Below are the minimum direct gaps of 12 crystals that contain indium. They were calculated with PBE+D3. The program was VASP 6.6.1. The crystal structures had been relaxed beforehand with a different method, PBEsol. The column for mean atomic mass needs no calculation. It is taken from the chemical formula.

| crystal | mean atomic mass (u) | minimum direct gap (eV) |
|---|---|---|
| InAlSb2 (P3m1) | 96.33 | 0.5 |
| In2CdSe4 (I-42m) | 93.99 | 0.8 |
| Ga3InAs4 (P-43m) | 77.96 | 0.2 |
| AlIn4As3P2 (I-4m2) | 77.30 | 0.5 |
| Al2GaInSe6 (Cm) | 71.23 | 0.7 |
| Ga2In2AsP3 (Cm) | 67.12 | 0.7 |
| GaInP2 (P3m1) | 61.62 | 0.7 |
| AlInP2 (P3m1) | 50.94 | 1.6 |
| GaInO3 (R-3) | 46.51 | 2.0 |
| AlGaIn2O6 (R3) | 42.23 | 2.3 |
| Al2GaInO6 (Cm) | 33.45 | 3.1 |
| Al3InO6 (R32) | 29.18 | 3.8 |

Crystals with a higher mean atomic mass mostly have a smaller minimum direct gap. In2CdSe4 and AlIn4As3P2 go against this tendency. The mean atomic mass of In2CdSe4 is higher, at 93.99 u against 77.30 u. Yet its minimum direct gap is larger, at 0.8 eV against 0.5 eV. The 4 crystals that contain oxygen have a mean minimum direct gap of 2.8 eV. The remaining crystals have a mean of 0.7 eV. The largest minimum direct gap belongs to Al3InO6. The smallest minimum direct gap belongs to Ga3InAs4.